We calculated the work function, surface energy and maximum atomic spin moment of 16 films with (111) faces. The method was PBEsol, and the program was VASP 6.6.1.

| crystal | crystal structure | film | work function (eV) | surface energy (J/m²) | max. spin moment of an atom (μB) |
|---|---|---|---|---|---|
| Ni3Pt(111) | Cu3Au type | 8.3 Å | 5.4 | 2.09 | 0.736 |
| VPt3(111) | Cu3Au type | 8.9 Å | 5.3 | 2.01 | 1.098 |
| MnPt3(111) | Cu3Au type | 15.6 Å | 5.3 | 1.99 | 3.904 |
| Co3Au(111) | Cu3Au type | 4.2 Å | 5.2 | 1.77 | 1.829 |
| Co(111) | fcc | 16.0 Å | 5.2 | 2.48 | 1.706 |
| FePd3(111) | Cu3Au type | 4.4 Å | 5.1 | 1.74 | 3.280 |
| Fe3Pt(111) | Cu3Au type | 8.5 Å | 5.0 | 2.25 | 2.779 |
| CoCu3(111) | Cu3Au type | 4.1 Å | 4.9 | 1.79 | 1.591 |
| CoCu2(111) | fluorite | 15.6 Å | 4.9 | 1.19 | 1.579 |
| TiCo3(111) | Cu3Au type | 8.2 Å | 4.9 | 2.61 | 1.266 |
| MnNi3(111) | Cu3Au type | 4.0 Å | 4.9 | 2.35 | 3.562 |
| Fe3Pd(111) | Cu3Au type | 8.5 Å | 4.9 | 2.17 | 2.785 |
| Mn3Ge(111) | Cu3Au type | 8.3 Å | 4.7 | 2.12 | 2.151 |
| TiAg3(111) | Cu3Au type | 7.1 Å | 4.3 | 1.11 | 1.314 |
| CeB6(111) | Pm-3m | 4.7 Å | 4.1 | 1.89 | 0.489 |
| Fe(111) | bcc | 4.0 Å | 4.0 | 3.10 | 2.821 |

- Within this set, the surface energy does not follow the maximum atomic spin moment in any evident way.
- Averaged over the 3 crystals that contain manganese, the maximum atomic spin moment is 3.206 μB. Averaged over the rest, it is 1.790 μB.
- Fe3Pt(111) and Fe(111) are almost equal in maximum atomic spin moment. They are far apart in surface energy: 2.25 J/m² against 3.10 J/m². Their values of maximum atomic spin moment are 2.779 μB and 2.821 μB.